Computed mean nearest-neighbour distance and density for crystals of space group R3m

This table contains mean nearest-neighbour distance and density of 12 crystals of space group R3m, computed at the PBEsol level with GPAW 26.7.0.

```
crystal	mean nearest-neighbour distance (Å)	density (g/cm³)
ZnAlPS	2.3172	3.251
GaCuPCl	2.2804	4.110
AlGa3SbAsP2	2.4234	4.447
GeS	2.5661	4.533
Mg2BiCl	2.6502	4.626
AlIn3SbAs3	2.5675	5.296
VGaGeC	2.0244	5.506
LaLuB6C6	1.6615	5.570
Zr2CN	2.1444	5.630
CdSnO3	2.1367	6.979
RuPbP2	2.3399	6.991
SrZrPd2Bi2	2.7592	9.029
```

The density is highest for SrZrPd2Bi2 and lowest for ZnAlPS, with values of 9.029 g/cm³ and 3.251 g/cm³ respectively. No consistent tendency links the mean nearest-neighbour distance to the density among the listed crystals. Although the density is almost equal for LaLuB6C6 (5.570 g/cm³) and Zr2CN (5.630 g/cm³), the mean nearest-neighbour distance differs clearly, at 1.6615 Å against 2.1444 Å. The mean density is 4.331 g/cm³ for the 3 crystals that contain aluminium and 5.886 g/cm³ for all others.